For 8 crystals of space group I4/m, density of states near the Fermi level, Poisson's ratio, elastic constant C44 and shear modulus were computed with PBEsol, using the unnamed code, and are collected below.

```
crystal   DOS within 0.2 eV of the Fermi level (states/eV per atom)  Poisson's ratio  C44 (GPa)  shear modulus (GPa)
Y4HfN5                                                          0.1           0.2014      134.2               142.68
Ag4TeSe5                                                        0.4           0.3586       15.5                25.09
Zr5Se4                                                          0.6           0.2957       55.6                39.69
Ti5Se4                                                          0.7           0.2653       68.8                52.25
Ni4W                                                            0.9           0.3190      159.8               109.33
Ru4W                                                            1.0           0.2811      225.4               172.27
Co4W                                                            1.3           0.2965      181.3               124.98
CrNi4                                                           1.3           0.2972      171.2               118.03
```

Among the 3 crystals that contain tungsten, the mean density of states near the Fermi level comes to 1.1 states/eV per atom, while the others have a mean of 0.6 states/eV per atom. Crystals with a higher elastic constant C44 tend to have a higher density of states near the Fermi level as well, though not in every case. An exception is Y4HfN5 against Zr5Se4. Its elastic constant C44 is higher (134.2 GPa against 55.6 GPa), yet its density of states near the Fermi level is lower (0.1 states/eV per atom against 0.6 states/eV per atom).